### Calculated distance to the site's neighbours and change in volume per atom of point defects in crystals that contain arsenic

The following 8 point defects in crystals that contain arsenic were calculated with MACE-MPA-0 in MACE 0.3.16, and the table gives their distance to the site's neighbours and change in volume per atom.

```
crystal	crystal structure	defect	mean distance to neighbours (Å)	change in volume (%)
SnAs	rock salt	6.25% Sb	2.979	1.473
V2Al3As3	R32	16.7% Mg	2.937	2.463
Al2Ga2In3As7	R3m	4.76% Te	2.794	1.025
Ca3VAs2C	P-6m2	Sb-doped, cell of 28 atoms	2.758	6.462
GaInAs2	P-4m2	25% Sn	2.689	0.314
AlGaInAs3	P3m1	12.5% Zn	2.510	0.473
OsAs2	Pnnm	Mn-doped, +0.5% biaxial strain in the (010) plane, cell of 24 atoms	2.446	-0.049
Al4SbAsP2	R3m	Si-doped, cell of 32 atoms	2.426	-1.402
```

Crystals with a larger distance to the site's neighbours tend to have a larger change in volume per atom as well, though not in every case. A counterexample is SnAs with 6.25% Sb against Sb-doped Ca3VAs2C: its distance to the site's neighbours is larger (2.979 Å against 2.758 Å), but its change in volume per atom of 1.473 % is smaller than the 6.462 % of Sb-doped Ca3VAs2C. In this table the distance to the site's neighbours is largest for SnAs with 6.25% Sb and smallest for Si-doped Al4SbAsP2, with values of 2.979 Å and 2.426 Å.